### Net spin moment per atom and band gap on the k-point mesh of crystals of space group R3m

We calculate the net spin moment per atom and band gap on the k-point mesh of 13 crystals of space group R3m. We use r2SCAN and run the calculations in VASP 6.6.1. The table below shows the results. PBE+U provides the relaxed structures. The calculations here start from them. Zero stands for any gap under 0.1 eV. We list the mean atomic mass for comparison. It comes from the formula, not from the calculations.

| crystal | net moment per atom (μB) | gap on the k-point mesh (eV) | mean atomic mass (u) |
|---|---|---|---|
| LaMn3F15 | 0.158 | 1.79 | 30.98 |
| Ca4V3MnO13 | 0.190 | 0.00 | 27.43 |
| Cr11AgO17 | 1.138 | 0.00 | 32.82 |
| V3Zn2CrO8 | 0.000 | 0.50 | 33.11 |
| AlFe2O4 | 0.034 | 0.00 | 28.95 |
| Fe3AsO7 | 0.000 | 1.85 | 32.22 |
| Cr3AsO7 | 0.818 | 0.28 | 31.17 |
| MnPb2Sb6O18 | 0.185 | 2.27 | 55.11 |
| Ca2V2PbO8 | 0.000 | 3.38 | 39.79 |
| Cr3SbO7 | 0.818 | 0.43 | 35.43 |
| Mn3PO7 | 1.090 | 0.00 | 27.98 |
| Ni3PO7 | 0.000 | 0.58 | 29.00 |
| Cr3PO7 | 0.818 | 0.17 | 27.18 |

The net spin moment per atom and the band gap on the k-point mesh tend to move in opposite directions. A larger net spin moment per atom usually goes with a smaller band gap on the k-point mesh. An exception is Cr3SbO7 against AlFe2O4. Its net spin moment per atom is larger (0.818 μB against 0.034 μB), yet its band gap on the k-point mesh is larger (0.43 eV against 0.00 eV). Another exception comes from MnPb2Sb6O18 and V3Zn2CrO8. The net spin moment per atom of MnPb2Sb6O18 is 0.185 μB, and that of V3Zn2CrO8 is 0.000 μB. So MnPb2Sb6O18 has the larger net spin moment per atom. Still, its band gap on the k-point mesh of 2.27 eV is larger than the 0.50 eV of V3Zn2CrO8. Group the crystals. Those that contain chromium (5 of them) average 0.718 μB in net spin moment per atom. The remaining ones average 0.207 μB.